Point defects in crystals that contain arsenic, computed substitution energy and density of states near the Fermi level

Below are 12 point defects in crystals that contain arsenic. For each, substitution energy and density of states near the Fermi level were calculated with PBE, using CP2K.

| crystal | crystal structure | defect | substitution energy (eV) | DOS within 0.4 eV of the Fermi level (states/eV per atom) |
|---|---|---|---|---|
| TiAs | P6_3/mmc | Pb-doped, cell of 32 atoms | 2.188 | 0.572 |
| Nb2AsP | Imm2 | C-doped, cell of 36 atoms | 2.174 | 0.331 |
| Ga3Sb2As | P3m1 | N-doped, cell of 24 atoms | 2.024 | 0.137 |
| TaNbAsP | Imm2 | Sb-doped, cell of 36 atoms | 1.796 | 0.242 |
| InPt5As | P4/mmm | Hg-doped, cell of 28 atoms | 1.607 | 0.284 |
| Na2Re2AsP | P4mm | Te-doped, +3% biaxial strain in the (001) plane, cell of 24 atoms | 1.304 | 0.467 |
| Hf3As2S3 | P-62m | Ge-doped, cell of 24 atoms | 1.172 | 0.225 |
| LiZnFe2As2 | P4mm | Cu-doped, cell of 24 atoms | 1.127 | 0.626 |
| InPd5As | P4/mmm | Sb-doped, cell of 28 atoms | 0.557 | 0.237 |
| NiAsSe | P2_13 | Te-doped, cell of 24 atoms | 0.331 | 0.508 |
| In2SbAs | P4mm | Te-doped, cell of 32 atoms | 0.072 | 0.461 |
| Ca3Hg3As2P | P3 | Te-doped, cell of 27 atoms | -0.491 | 0.326 |

In this table, the density of states near the Fermi level does not follow the substitution energy in any clear way. Pb-doped TiAs and C-doped Nb2AsP almost match in substitution energy (2.188 eV, 2.174 eV). In density of states near the Fermi level they differ clearly (0.572 states/eV per atom, 0.331 states/eV per atom). All defects are neutral. Energies refer to exchange of atoms with the pure elements.